Crystals of space group Pm that contain platinum: longitudinal speed of sound, Young's modulus and density

Listed: longitudinal speed of sound, Young's modulus and density of 11 crystals of space group Pm that contain platinum. All values were calculated with PET-OMat-S in UPET.

| crystal | longitudinal speed of sound (km/s) | Young's modulus (GPa) | density (g/cm³) |
|---|---|---|---|
| CoPtSi2 | 5.56 | 217 | 9.525 |
| Co2Pt2SiSn3 | 4.23 | 122 | 10.449 |
| Fe9CoPdPt | 5.02 | 153 | 9.504 |
| Ni6PtIrSi8 | 5.85 | 185 | 7.753 |
| Ni2PtIrSi4 | 5.54 | 217 | 9.466 |
| NiPt3Si3Ge | 4.62 | 158 | 11.130 |
| CoPt7Si8 | 4.75 | 167 | 11.525 |
| Ni3Pd2PtSiGe2 | 4.70 | 125 | 10.212 |
| MnFe4Co3Pt2 | 4.99 | 181 | 11.082 |
| Pd3Pt2IrSi3 | 4.37 | 143 | 12.399 |
| TiPdPt2Si4 | 4.90 | 134 | 8.876 |

Of all entries, the density is highest for Pd3Pt2IrSi3, at 12.399 g/cm³, and lowest for Ni6PtIrSi8, at 7.753 g/cm³. Crystals with a higher longitudinal speed of sound mostly have a lower density. Against the tendency, the density of CoPtSi2 is higher than that of TiPdPt2Si4 (9.525 g/cm³ against 8.876 g/cm³), although CoPtSi2 has the higher longitudinal speed of sound (5.56 km/s against 4.90 km/s). The tendency is also not followed by CoPt7Si8 when compared with Co2Pt2SiSn3. Although a higher longitudinal speed of sound is recorded for CoPt7Si8 (4.75 km/s, against 4.23 km/s for Co2Pt2SiSn3), its density of 11.525 g/cm³ is higher than that of Co2Pt2SiSn3, which is 10.449 g/cm³.